For 9 crystals that contain tungsten, the formation energy, density, volume per atom and density of states near the Fermi level were calculated with r2SCAN. The calculations were run in VASP, and the results are collected in the table.

```json
[
  {"crystal": "Ba2CuWO6", "structure": "I4/mmm", "formation energy (eV/atom)": -2.50, "density (g/cm³)": 7.577, "volume per atom (Å³)": 13.5, "DOS within 0.2 eV of the Fermi level (states/eV per atom)": 0.244},
  {"crystal": "ZrTiW2N4", "structure": "I-4m2", "formation energy (eV/atom)": -0.89, "density (g/cm³)": 11.153, "volume per atom (Å³)": 10.5, "DOS within 0.2 eV of the Fermi level (states/eV per atom)": 0.527},
  {"crystal": "HfWMo2N4", "structure": "P3m1", "formation energy (eV/atom)": -0.70, "density (g/cm³)": 12.140, "volume per atom (Å³)": 10.4, "DOS within 0.2 eV of the Fermi level (states/eV per atom)": 0.347},
  {"crystal": "TiWSi2Ge2", "structure": "P4mm", "formation energy (eV/atom)": -0.18, "density (g/cm³)": 8.236, "volume per atom (Å³)": 14.6, "DOS within 0.2 eV of the Fermi level (states/eV per atom)": 0.316},
  {"crystal": "Ta4W5", "structure": "P-3m1", "formation energy (eV/atom)": -0.11, "density (g/cm³)": 18.107, "volume per atom (Å³)": 16.7, "DOS within 0.2 eV of the Fermi level (states/eV per atom)": 0.662},
  {"crystal": "NbW", "structure": "CsCl type", "formation energy (eV/atom)": -0.04, "density (g/cm³)": 13.640, "volume per atom (Å³)": 16.8, "DOS within 0.2 eV of the Fermi level (states/eV per atom)": 0.596},
  {"crystal": "WMoN2", "structure": "R-3m", "formation energy (eV/atom)": 0.04, "density (g/cm³)": 12.566, "volume per atom (Å³)": 10.2, "DOS within 0.2 eV of the Fermi level (states/eV per atom)": 0.706},
  {"crystal": "Pd2W3Si4", "structure": "C2/m", "formation energy (eV/atom)": 0.05, "density (g/cm³)": 11.342, "volume per atom (Å³)": 14.3, "DOS within 0.2 eV of the Fermi level (states/eV per atom)": 0.550},
  {"crystal": "Ta2WSi4Ge", "structure": "Pmm2", "formation energy (eV/atom)": 0.13, "density (g/cm³)": 9.781, "volume per atom (Å³)": 15.5, "DOS within 0.2 eV of the Fermi level (states/eV per atom)": 0.449}
]
```

The density of Ta4W5, 18.107 g/cm³, is the highest value in the table. At the other end, 7.577 g/cm³ is obtained for Ba2CuWO6. When the crystals are compared by density of states near the Fermi level, those with the higher values are mostly found to have a higher density too. ZrTiW2N4 and HfWMo2N4 go against this. Although the density of states near the Fermi level of ZrTiW2N4 (0.527 states/eV per atom) is higher than that of HfWMo2N4 (0.347 states/eV per atom), a lower density is obtained for ZrTiW2N4: 11.153 g/cm³ against 12.140 g/cm³.